PBE calculations in the unnamed plane-wave code give the distance to the site's neighbours and change in volume per atom shown below for 10 point defects in crystals that contain tellurium.

| crystal | crystal structure | defect | mean distance to neighbours (Å) | change in volume (%) |
|---|---|---|---|---|
| B2Te5 | I4/m | Sb-doped, cell of 28 atoms | 3.11 | −0.566 |
| In8TeSeS6 | Cm | 12.5% Sn | 2.85 | −3.980 |
| Cd2HgTe2Se | Imm2 | Sb-doped, cell of 30 atoms | 2.77 | −0.403 |
| Cr4AlCuTe8 | F-43m | Br-doped, cell of 28 atoms | 2.89 | 0.455 |
| FeTeS | Pmn2_1 | 12.5% Bi | 2.60 | 0.716 |
| Sn3PbTe4 | Pm-3m | As-doped, cell of 32 atoms | 3.01 | −2.228 |
| CdHg2Te3 | P3m1 | As-doped, cell of 24 atoms | 2.62 | −2.161 |
| Hg3TeS2 | P3m1 | In-doped, cell of 24 atoms | 2.65 | 0.962 |
| MgZnCdTe3 | P3m1 | In-doped, cell of 24 atoms | 2.99 | 3.287 |
| Li3TlTe3 | Pm-3m | Sn-doped, cell of 56 atoms | 2.92 | −0.119 |

With 3.11 Å, Sb-doped B2Te5 tops the table in distance to the site's neighbours. At the bottom is FeTeS with 12.5% Bi, with 2.60 Å. The distance to the site's neighbours and the change in volume per atom show no clear relation in this table.